Crystals that contain nickel: formation energy, net spin moment per atom, density and mean nearest-neighbour distance

Below, 10 crystals that contain nickel are listed together with their formation energy, net spin moment per atom, density and mean nearest-neighbour distance. All values were computed in the unnamed code with PBEsol.

```
crystal        structure  formation energy (eV/atom)  net moment per atom (μB)  density (g/cm³)  mean nearest-neighbour distance (Å)
Co2Ni2Ag            R-3m                      0.2330                      0.92             9.66                               2.4414
Fe6Ni3IrRu2         Cmmm                      0.1295                      1.33            10.78                               2.4365
Fe3Co3Ni2Pd         P31m                      0.0649                      1.58             9.34                               2.4753
Fe5Ni               Cmmm                      0.0169                      1.92             8.63                               2.4102
Fe3CoNi8            Pmmm                     −0.0752                      1.22             9.10                               2.4511
FeNi4Pt3          I4/mmm                     −0.1074                      0.84            14.60                               2.5840
MnNi2Sn          Heusler                     −0.1643                      0.99             9.13                               2.5810
NiCO3               R-3c                     −1.1590                      0.40             4.51                               1.4405
Ba2NiCu2Se2O2     I4/mmm                     −1.3118                      0.06             6.83                               2.3413
ZrNiO3               R-3                     −2.2184                      0.40             5.92                               2.0356
```

- The highest formation energy in the table belongs to Co2Ni2Ag (0.2330 eV/atom), the lowest formation energy to ZrNiO3 (−2.2184 eV/atom).
- Formation energy and net spin moment per atom are positively correlated in this set: crystals whose formation energy is higher mostly have a larger net spin moment per atom.
- Compared with Fe5Ni, Co2Ni2Ag combines a higher formation energy (0.2330 eV/atom versus 0.0169 eV/atom) with a smaller net spin moment per atom (0.92 μB versus 1.92 μB), contrary to the tendency stated above.
- For the crystals that contain oxygen, 3 in number, the formation energy averages −1.5631 eV/atom. The others average 0.0139 eV/atom.

These calculations say nothing about whether all of the crystals can be made, and some exist only on paper.